Films with (010) faces that contain sulfur, surface energy and mean nearest-neighbour distance

This table holds calculated surface energy and mean nearest-neighbour distance for 10 films with (010) faces that contain sulfur. The method was PET-OMat-S, and the program was UPET.

```
crystal,crystal structure,film,surface energy (J/m²),mean nearest-neighbour distance (Å)
Sn2Pb3S5(010),C2/m,5.8 Å,0.054,2.643
Pb3TeSeS(010),Imm2,12.6 Å,0.073,2.891
Ag2S(010),Cmcm,11.1 Å,0.119,2.416
SrSnS2(010),P2_1/c,11.7 Å,0.206,2.719
Ge2TeS(010),Cm,8.1 Å,0.211,2.504
GeSnTeS(010),Cm,6.3 Å,0.317,2.594
NaLiS2(010),C2/m,11.4 Å,0.384,2.391
CuAsS(010),Pnma,5.6 Å,0.385,2.224
Ga2S3(010),Cc,13.1 Å,0.404,2.250
YS2(010),C2/m,4.3 Å,0.550,2.426
```

Crystals with a larger mean nearest-neighbour distance mostly have a lower surface energy. GeSnTeS(010) and Ag2S(010) go against this tendency. The mean nearest-neighbour distance of GeSnTeS(010) is 2.594 Å and that of Ag2S(010) is 2.416 Å, but the surface energy of GeSnTeS(010), 0.317 J/m², is higher than that of Ag2S(010), 0.119 J/m². Surface energy ranges from 0.054 J/m² for Sn2Pb3S5(010) to 0.550 J/m² for YS2(010).